**Distance to the site's neighbours and change in volume per atom for a set of lanthanum-doped crystals**

Values of distance to the site's neighbours and change in volume per atom for 16 lanthanum-doped crystals are given below. They were calculated with UPET at the PET-MAD-S 1.6 level.

```
crystal,crystal structure,defect,mean distance to neighbours (Å),change in volume (%)
HfB2,P6/mmm,"La-doped, cell of 54 atoms",2.6004,2.48
Sr2TiRuO6,P4/mmm,"La-doped, cell of 40 atoms",2.7203,0.33
MoP,WC type,"La-doped, cell of 36 atoms",2.6580,3.73
BaSi2,P4_332,"La-doped, cell of 24 atoms",3.2918,-1.99
SrGa2,P6/mmm,"La-doped, cell of 24 atoms",3.3808,-1.11
ZrSiC2,P6_3mc,"La-doped, cell of 32 atoms",2.3416,2.33
RbCu4S3,P4/mmm,"La-doped, cell of 32 atoms",3.5370,-5.17
BaAlSi,P-6m2,"La-doped, cell of 24 atoms",3.4819,-2.30
Mg2Zn3CdO6,Cm,"La-doped, cell of 36 atoms",2.2745,3.64
YB6,Pm-3m,"La-doped, cell of 56 atoms",3.0145,0.92
BaZn2,Imma,"La-doped, cell of 24 atoms",3.6525,-10.23
Y,fcc,"La-doped, cell of 27 atoms",3.6395,0.51
MgZnO2,Cm,"La-doped, cell of 24 atoms",2.2680,5.91
YSb,rock salt,"La-doped, cell of 32 atoms",3.1729,1.18
BaTiO3,R3m,"La-doped, −1.6% biaxial strain in the (0001) plane, cell of 35 atoms",2.7513,-1.42
CaMg2,P6_3/mmc,"La-doped, cell of 36 atoms",3.6740,-0.41
```

Crystals with a larger distance to the site's neighbours mostly have a smaller change in volume per atom. An exception: La-doped Y has a larger distance to the site's neighbours than La-doped BaSi2 (3.6395 Å against 3.2918 Å), yet its change in volume per atom of 0.51 % is larger than the -1.99 % of La-doped BaSi2. The distance to the site's neighbours ranges from 2.2680 Å for La-doped MgZnO2 to 3.6740 Å for La-doped CaMg2. La-doped BaZn2 and La-doped Y have nearly the same distance to the site's neighbours, 3.6525 Å and 3.6395 Å. Their changes in volume per atom differ clearly: -10.23 % against 0.51 %. Splitting the table, the 4 crystals that contain oxygen average 2.5035 Å in distance to the site's neighbours. The others average 3.2037 Å.